Calculated Young's modulus, lattice parameter a and effective hole mass of crystals of space group Pmm2

Table contents: Young's modulus, lattice parameter a and effective hole mass of 10 crystals of space group Pmm2, from LDA calculations performed with CP2K.

```
crystal       Young's modulus (GPa)   a (Å)  hole mass (mₑ)
B4SbAsP2                        310  3.3338            0.27
Al3BAs2P2                       135  3.7029            0.30
ZnSn3O4                          55  3.7441            0.59
Si7Ge                           159  3.8292            0.21
Al4SbAsP2                       107  3.9920            0.36
Al2In2SbAsP2                     89  4.1079            0.15
Zn4Te3Se                         71  4.1907            0.19
Al2GaInSb4                       76  4.3707            0.10
Mg2Cd2Te2SeS                     41  4.3764            0.27
Cd4Te2SeS                        43  4.3809            0.11
```

The data show a general trend of lattice parameter a falling with increasing Young's modulus. Compared with ZnSn3O4, Al2In2SbAsP2 has a higher Young's modulus (89 GPa against 55 GPa), while its lattice parameter a is larger (4.1079 Å against 3.7441 Å). The 4 crystals that contain phosphorus have a mean Young's modulus of 160 GPa, against 74 GPa for the remainder.

It is not established by these calculations that all listed crystals can be synthesised, and some of them exist only as models.